I ran PET-OMat-S calculations in UPET 0.3.1 on 16 point defects in crystals that contain germanium, and the table below collects their distance to the site's neighbours and change in volume per atom.

```
crystal     crystal structure                                           defect  mean distance to neighbours (Å)  change in volume (%)
Si3Ge3N8                   Cc                        C-doped, cell of 28 atoms                           1.8554                   1.1
MgZnGe2O6                  R3                       Ga-doped, cell of 40 atoms                           2.0027                   0.8
GeSnO4                   Cmmm                                           25% Ta                           2.0112                   3.7
SiGe              zinc blende                                           3.7% C                           2.0445                  -2.5
Ge3N4                   Fd-3m                        S-doped, cell of 28 atoms                           2.2880                   4.5
Si3Ge                   P-4m2                       Ga-doped, cell of 32 atoms                           2.4112                   0.8
Si3Ge2C                    Cm                                         8.33% As                           2.4120                   0.1
BaCo2Ge2               I4/mmm                                           10% Zn                           2.4869                   1.5
PtGe2                    Pnnm  6.25% Ga, +1% biaxial strain in the (100) plane                           2.5872                   0.3
RuGe                CsCl type                       Au-doped, cell of 32 atoms                           2.7349                   1.8
LiGe                 I4_1/amd                                         16.7% Si                           2.7712                  -2.0
HgGeSb2                   R3m                       Sn-doped, cell of 28 atoms                           2.8098                  -0.2
Ta5Ge3                 I4/mcm                                         8.33% As                           2.8127                   0.0
Ti4Si3Ge                 P2/m                                         12.5% Ta                           2.8376                   1.1
ZnCu2GeSe4              I-42m                       Pb-doped, cell of 32 atoms                           2.8817                   5.2
Y3Ge5                   P-62c                       Ca-doped, cell of 32 atoms                           3.1778                   0.6
```

The distance to the site's neighbours is largest for Ca-doped Y3Ge5 and smallest for C-doped Si3Ge3N8, at 3.1778 Å and 1.8554 Å respectively. Across this table, knowing the change in volume per atom says little about the distance to the site's neighbours.